### The density, mean nearest-neighbour distance and lattice parameter c of crystals of space group Cmmm that contain nitrogen

For 10 crystals of space group Cmmm that contain nitrogen, the density, mean nearest-neighbour distance and lattice parameter c were calculated with PBEsol using CP2K, and the results are collected in the table below. Whereas the other quantities were calculated, the mean atomic mass is fixed by the chemical formula.

```
crystal  density (g/cm³)  mean nearest-neighbour distance (Å)  mean atomic mass (u)  c (Å)
HfW7N8              16.0                               2.0908                    99  2.848
Hf2NbN              12.0                               2.1809                   116  3.067
NbNF                 5.5                               2.0460                    42  2.977
Ta4CN3              15.3                               2.1666                    97  3.096
V4CN3                6.2                               2.0225                    32  2.895
Hf2TaN              14.4                               2.1806                   138  3.057
Hf2TiN              10.8                               2.1570                   105  3.113
Nb4CN3               8.3                               2.1758                    53  3.112
ZrHf2N              11.1                               2.2162                   116  3.173
HfTa7N8             15.4                               2.1739                    97  3.090
```

The mean nearest-neighbour distance and the mean atomic mass tend to increase together: crystals with a larger mean nearest-neighbour distance mostly show a higher mean atomic mass. Nb4CN3 departs from this tendency: its mean nearest-neighbour distance is larger than that of HfW7N8 (2.1758 Å against 2.0908 Å), yet its mean atomic mass is lower (53 u against 99 u).

A similar mean nearest-neighbour distance, 2.1806 Å for Hf2TaN and 2.1758 Å for Nb4CN3, does not imply a similar mean atomic mass: the values are 138 u and 53 u. Replacing one element by the next member of its group, as in V4CN3 2.0225 Å, Nb4CN3 2.1758 Å, Ta4CN3 2.1666 Å, does not move the mean nearest-neighbour distance steadily in one direction.